### Estimated Vickers hardness and bulk modulus of crystals that contain aluminium

Calculations with r2SCAN+D3(BJ) in VASP provide the estimated Vickers hardness and bulk modulus of 17 crystals that contain aluminium, which are given in the table below.

| crystal | structure | estimated Vickers hardness (GPa) | bulk modulus (GPa) |
|---|---|---|---|
| AlGaIn2Sb4 | P3m1 | 3.96 | 50 |
| AlGaIn2Sb4 | Pmm2 | 4.10 | 51 |
| AlGaInSb3 | P3m1 | 4.05 | 51 |
| Al4Sb3As | P-43m | 5.30 | 62 |
| Al4Sb3P | P-43m | 5.50 | 65 |
| Al3GaSb2As2 | Amm2 | 5.82 | 66 |
| Al4Ga2Sb3As3 | Pm | 5.80 | 66 |
| Al4Ga2Sb3As2P | Pm | 5.92 | 67 |
| AlGaIn2As4 | Pmm2 | 5.53 | 68 |
| Al4Ga2Sb3P3 | Pm | 6.19 | 70 |
| Al4SbAs3 | P-43m | 6.27 | 72 |
| Al3BSb2As2 | Amm2 | 6.75 | 73 |
| AlGaIn2P4 | P3m1 | 6.32 | 81 |
| Al4As3P | P-43m | 7.11 | 83 |
| AlIn3N4 | P-43m | 10.22 | 159 |
| Al4PN3 | P-43m | 14.50 | 167 |
| AlGaIn2N4 | P-42m | 12.23 | 172 |

The bulk modulus is highest for AlGaIn2N4, at 172 GPa, and lowest for AlGaIn2Sb4 (P3m1), at 50 GPa. On the whole, the crystals with the higher estimated Vickers hardness are also those with the higher bulk modulus. Compare Al3GaSb2As2 with AlGaIn2As4. The estimated Vickers hardness is higher for Al3GaSb2As2 (5.82 GPa, against 5.53 GPa), while the bulk modulus of Al3GaSb2As2 is lower (66 GPa, against 68 GPa).